The values in the table are not measured but calculated: densities of states near the Fermi level for 16 crystals of two elements, obtained with PBE in GPAW 26.7.0. A relaxation with PBEsol preceded these calculations and provided the crystal structures. The mean atomic mass in the table is simply derived from the formula of each crystal.

```
crystal  structure  mean atomic mass (u)  DOS within 0.2 eV of the Fermi level (states/eV per atom)
Nb2W5         C2/m                157.86                                                       0.42
WMo           Pmmm                139.90                                                       0.53
V2W3          C2/m                130.68                                                       0.64
Nb3W          Pmma                115.64                                                       1.05
ZrTe          Pnma                109.41                                                       0.39
TaGe2       P6_222                108.74                                                       0.36
NiSb     NiAs type                 90.23                                                       0.51
Hf3Al5        Pmmm                 83.80                                                       0.47
NbSe2     I4_1/amd                 83.62                                                       0.41
Cu3Sn     P6_3/mmc                 77.34                                                       0.25
OsO2        rutile                 74.08                                                       0.46
LiZn7        P-6m2                 58.07                                                       0.20
RuSi2     fluorite                 52.41                                                       0.74
Al3Sn     P6_3/mmc                 49.91                                                       0.51
CrSi         P2_13                 40.04                                                       1.04
Al2Cu       I4/mcm                 39.17                                                       0.33
```

In this table, the mean atomic mass and the density of states near the Fermi level show no clear relation. The highest density of states near the Fermi level in the table is that of Nb3W, at 1.05 states/eV per atom. At the other end stands LiZn7, with 0.20 states/eV per atom.